Here we collect mean nearest-neighbour distance, effective electron mass, layer spacing and effective hole mass of 9 sheets that contain tellurium, each value calculated with PBE+D3(BJ) using the unnamed code.

```json
[
  {"crystal": "GaTeCl", "form": "2 layers", "mean nearest-neighbour distance (Å)": 2.35, "electron mass (mₑ)": 0.323, "layer spacing (Å)": 7.20, "hole mass (mₑ)": 0.28},
  {"crystal": "ZrGeTe4", "form": "2 layers", "mean nearest-neighbour distance (Å)": 2.74, "electron mass (mₑ)": 0.346, "layer spacing (Å)": 7.86, "hole mass (mₑ)": 0.24},
  {"crystal": "Ga2TeSe", "form": "2 layers", "mean nearest-neighbour distance (Å)": 2.51, "electron mass (mₑ)": 0.142, "layer spacing (Å)": 8.07, "hole mass (mₑ)": 0.21},
  {"crystal": "In2TeSe", "form": "2 layers", "mean nearest-neighbour distance (Å)": 2.75, "electron mass (mₑ)": 0.141, "layer spacing (Å)": 8.49, "hole mass (mₑ)": 1.64},
  {"crystal": "Sb2Te3", "form": "2 layers", "mean nearest-neighbour distance (Å)": 3.03, "electron mass (mₑ)": 0.089, "layer spacing (Å)": 10.02, "hole mass (mₑ)": 0.18},
  {"crystal": "Bi2Sb2Te5Se", "form": "3 layers", "mean nearest-neighbour distance (Å)": 3.03, "electron mass (mₑ)": 0.087, "layer spacing (Å)": 10.03, "hole mass (mₑ)": 0.75},
  {"crystal": "Bi3SbTe5Se", "form": "3 layers", "mean nearest-neighbour distance (Å)": 3.00, "electron mass (mₑ)": 0.107, "layer spacing (Å)": 10.09, "hole mass (mₑ)": 0.63},
  {"crystal": "BiSbTe3", "form": "2 layers", "mean nearest-neighbour distance (Å)": 3.06, "electron mass (mₑ)": 0.087, "layer spacing (Å)": 10.10, "hole mass (mₑ)": 0.24},
  {"crystal": "Bi2Te3", "form": "2 layers", "mean nearest-neighbour distance (Å)": 3.10, "electron mass (mₑ)": 0.084, "layer spacing (Å)": 10.17, "hole mass (mₑ)": 0.28}
]
```

Bi2Te3 has the largest layer spacing in the table, at 10.17 Å, and GaTeCl the smallest, at 7.20 Å. The layer spacing and the mean nearest-neighbour distance tend to rise together here: a larger layer spacing usually comes with a larger mean nearest-neighbour distance. Not every pair follows the pattern. For Bi3SbTe5Se and Sb2Te3, the layer spacings are 10.09 Å and 10.02 Å, so Bi3SbTe5Se has the larger layer spacing, yet the mean nearest-neighbour distances are 3.00 Å and 3.03 Å, and the mean nearest-neighbour distance of Bi3SbTe5Se is the smaller one. Averaged over the 4 crystals that contain bismuth, the layer spacing is 10.10 Å, against 8.33 Å for the rest.